We calculated the heat capacity at 300 K, mean nearest-neighbour distance and density of 8 crystals that contain ruthenium. The method was PBEsol. The calculations ran in VASP 6.6.1. Note the difference between the columns. The mean atomic mass follows from the formula, not from the calculations.

```
crystal      structure  mean atomic mass (u)  isobaric heat capacity at 300 K (J/(K·mol of atoms))  mean nearest-neighbour distance (Å)  density (g/cm³)
RuAsS           P2_1/c                 69.35                                                  21.8                               2.3263             7.23
Al2NiRu        Heusler                 53.43                                                  22.6                               2.5291             7.12
Al4RuOs3         Im-3m                 97.46                                                  22.9                               2.5901            12.10
NbAlRu2         P4/mmm                 80.51                                                  23.1                               2.6503             9.33
AlCuRu    half-Heusler                 63.87                                                  23.2                               2.4291             7.21
YRu2Ge2         I4/mmm                 87.26                                                  23.8                               2.5752             8.36
In2Ru             Fddd                110.24                                                  24.7                               2.7777            10.18
LuRu         CsCl type                138.02                                                  25.2                               2.8488            12.88
```

The heat capacity at 300 K ranges from 21.8 J/(K·mol of atoms) for RuAsS to 25.2 J/(K·mol of atoms) for LuRu. The heat capacity at 300 K and the mean nearest-neighbour distance tend to rise together. There may be exceptions. Not every pair follows the trend. For AlCuRu, the heat capacity at 300 K is 23.2 J/(K·mol of atoms) and the mean nearest-neighbour distance is 2.4291 Å. For Al4RuOs3, they are 22.9 J/(K·mol of atoms) and 2.5901 Å. So AlCuRu has the higher heat capacity at 300 K but the smaller mean nearest-neighbour distance.